Table of surface energy relative to the bulk and H2, minimum direct gap and ionisation energy for films that contain silicon

For 9 films that contain silicon, we calculated the surface energy relative to the bulk and H2, minimum direct gap and ionisation energy with PBE in Quantum ESPRESSO, and the results are gathered in the table below.

| crystal | crystal structure | film | surface energy against bulk and H2 (J/m²) | minimum direct gap (eV) | ionisation energy (eV) |
|---|---|---|---|---|---|
| Si7Ge(010) | Cmm2 | 19.0 Å, H-capped | 0.410 | 0.6 | 4.39 |
| SiGe5(010) | Imm2 | 12.1 Å, H-capped | 0.328 | 1.0 | 4.42 |
| SiGe(10-10) | wurtzite | 10.3 Å, H-capped | 0.200 | 0.9 | 4.44 |
| SiSn(100) | Pmm2 | 14.9 Å, H-capped | 0.191 | 0.7 | 4.47 |
| SiGe2(100) | I-4m2 | 6.0 Å, H-capped | 0.223 | 1.5 | 4.71 |
| SiC(10-10) | P6_3mc | 8.1 Å, H-capped | -0.092 | 2.8 | 5.04 |
| Si3Ge(001) | Cmcm | 3.9 Å, H-capped | 0.130 | 2.1 | 5.10 |
| SiGeSn2(110) | C2/m | 6.1 Å, H-capped | 0.448 | 1.7 | 5.14 |
| Si3Sn(11-20) | P3m1 | 4.1 Å, H-capped | 0.134 | 3.0 | 5.50 |

Crystals with a higher ionisation energy mostly have a larger minimum direct gap as well, although this is a tendency rather than a strict rule. Not every pair follows this. Although SiSn(100) has a higher ionisation energy than SiGe5(010) (4.47 eV against 4.42 eV), its minimum direct gap is smaller (0.7 eV against 1.0 eV). Si3Sn(11-20) has the highest ionisation energy of the table, 5.50 eV. At the other end is Si7Ge(010), with 4.39 eV.